**Crystals of three elements: density, formation energy and volume per atom**

This section collects density, formation energy and volume per atom for 12 crystals of three elements. The values are results of PBEsol calculations carried out with GPAW.

| crystal | density (g/cm³) | formation energy (eV/atom) | volume per atom (Å³) |
|---|---|---|---|
| Ti2PdPt (Pmm2) | 10.9 | −0.755 | 15.11 |
| Zr2NiAg (P4/mmm) | 8.4 | −0.210 | 17.31 |
| AlNi2Ag (Heusler) | 8.3 | −0.204 | 12.66 |
| LaFeO3 (cubic perovskite) | 7.2 | −2.434 | 11.14 |
| MnZnTe2 (P4/mmm) | 6.9 | −0.054 | 22.44 |
| MnAlSn (P4/nmm) | 6.6 | −0.093 | 16.83 |
| LiBiSe2 (P4mm) | 6.4 | −0.657 | 24.32 |
| In3P2N (I-4m2) | 5.4 | −0.031 | 21.59 |
| SiSn6O8 (F-43m) | 5.3 | −1.605 | 18.13 |
| AlGa3Sb4 (Amm2) | 5.2 | −0.128 | 28.68 |
| Si4Ge5Sn (Imm2) | 4.4 | 0.043 | 22.66 |
| NaSbS2 (C2/m) | 3.9 | −0.704 | 22.33 |

Among these crystals, AlGa3Sb4 has the largest volume per atom (28.68 Å³), while LaFeO3 has the smallest (11.14 Å³). There is a general tendency for the density to be lower in crystals whose volume per atom is larger. Not every pair follows the rule. For MnZnTe2 the volume per atom is 22.44 Å³ and for SiSn6O8 it is 18.13 Å³, yet the density of MnZnTe2 (6.9 g/cm³) is higher than that of SiSn6O8 (5.3 g/cm³). Since density equals mean atomic mass over volume per atom, MnZnTe2 can be denser than SiSn6O8 despite having more volume per atom. This is the case here, because its atoms weigh 94 u on average against 58 u for SiSn6O8. A further exception appears for LiBiSe2 and NaSbS2. Here LiBiSe2 has a larger volume per atom, 24.32 Å³ compared with 22.33 Å³, but a density that is higher, 6.4 g/cm³ compared with 3.9 g/cm³. The larger volume per atom of LiBiSe2 would by itself make it less dense than NaSbS2. However, its mean atomic mass of 93 u, compared with 52 u for NaSbS2, is high enough that LiBiSe2 ends up denser. Density is the ratio of these two quantities, so this accounts for the difference completely. Although MnZnTe2 and NaSbS2 are very close in volume per atom, at 22.44 Å³ and 22.33 Å³, their values of the density, 6.9 g/cm³ and 3.9 g/cm³, are clearly apart.